### Calculated band gaps for crystals that contain sodium

For 11 crystals that contain sodium, band gaps were calculated with HSE06, using Quantum ESPRESSO. The table gives the results. All crystals were relaxed with PBE first. Mean atomic masses come from the formulas, not from the calculations.

```
crystal              mean atomic mass (u)  band gap (eV)
NaF (rock salt)                     20.99           8.20
NaBr (rock salt)                    51.45           5.20
Na3BrCl2 (P-6m2)                    36.63           5.01
Na2MnCl4 (Pbam)                     34.67           4.93
NaH (rock salt)                     12.00           4.84
Cs2NaLiSiO4 (P1)                    43.09           4.75
Cs2Na2SiO4 (P-1)                    44.88           4.40
NaNbO3 (R3m)                        32.78           3.75
Na2S (antifluorite)                 26.01           3.37
Na2YAuCl6 (Fm-3m)                   54.46           3.20
Na4MnNiCl8 (P2/m)                   34.94           3.15
```

The band gap ranges from 3.15 eV for Na4MnNiCl8 to 8.20 eV for NaF. No clear link between band gap and mean atomic mass appears here. With band gap values of 4.84 eV and 4.75 eV, NaH and Cs2NaLiSiO4 are almost alike. In mean atomic mass they are not: 12.00 u against 43.09 u.